For each of 11 films that contain gold, we calculated the surface energy, ionisation energy and minimum direct gap with PBEsol, using GPAW 26.7.0.

| crystal | crystal structure | film | surface energy (J/m²) | ionisation energy (eV) | minimum direct gap (eV) |
|---|---|---|---|---|---|
| Au2S3(010) | Fdd2 | 3.5 Å | 0.25 | 5.391 | 1.931 |
| AgAuI2(11-20) | R3m | 4.6 Å | 0.09 | 4.972 | 1.563 |
| AuBiO3(010) | Ama2 | 6.6 Å | 0.65 | 5.456 | 1.549 |
| RbAuO(110) | I4/mmm | 14.0 Å | 0.20 | 3.293 | 1.499 |
| LiAuTe4(010) | P2/c | 4.4 Å | 0.24 | 5.029 | 1.032 |
| RbAuTe(001) | Pmma | 14.4 Å | 0.10 | 3.557 | 0.916 |
| Li2AlAuAs2(11-20) | R3m | 8.5 Å | 0.39 | 4.098 | 0.881 |
| K3AuGe4(100) | Pmmn | 6.6 Å | 0.29 | 2.871 | 0.875 |
| InAuTe2(11-20) | P3m1 | 6.8 Å | 0.20 | 5.086 | 0.660 |
| AgAuTe(100) | Cmcm | 8.8 Å | 0.09 | 4.880 | 0.557 |
| YAuSn(110) | half-Heusler | 4.7 Å | 1.26 | 3.908 | 0.393 |

With almost equal minimum direct gap, 1.563 eV for AgAuI2(11-20) and 1.549 eV for AuBiO3(010), the two crystals still differ clearly in surface energy: 0.09 J/m² and 0.65 J/m². We see no consistent pattern linking minimum direct gap to surface energy among these crystals.